This memo covers 10 sheets that contain germanium. Their band gap and mean nearest-neighbour distance come from PBEsol calculations run in GPAW and are given in the table that follows.

| crystal | band gap (eV) | mean nearest-neighbour distance (Å) |
|---|---|---|
| GeSn2TeSe5 | 0.00 | 2.65 |
| GeTeSe | 0.00 | 2.64 |
| HgGeBr3Cl3 | 1.89 | 2.41 |
| GeSn3Te4Se4 | 0.00 | 2.73 |
| CdGeSe2 | 0.18 | 2.57 |
| Tl2GePbTe2 | 0.00 | 2.79 |
| HgGeTe2 | 0.00 | 2.70 |
| Sc2GeTe2Se2 | 0.00 | 2.71 |
| CdGeSe3 | 0.00 | 2.62 |
| GeSn2Te4Se2 | 0.00 | 2.75 |

Sorting by band gap and by mean nearest-neighbour distance gives broadly opposite orders, since crystals with a larger band gap tend to have a smaller mean nearest-neighbour distance. The largest mean nearest-neighbour distance in the table belongs to Tl2GePbTe2, and the smallest mean nearest-neighbour distance belongs to HgGeBr3Cl3.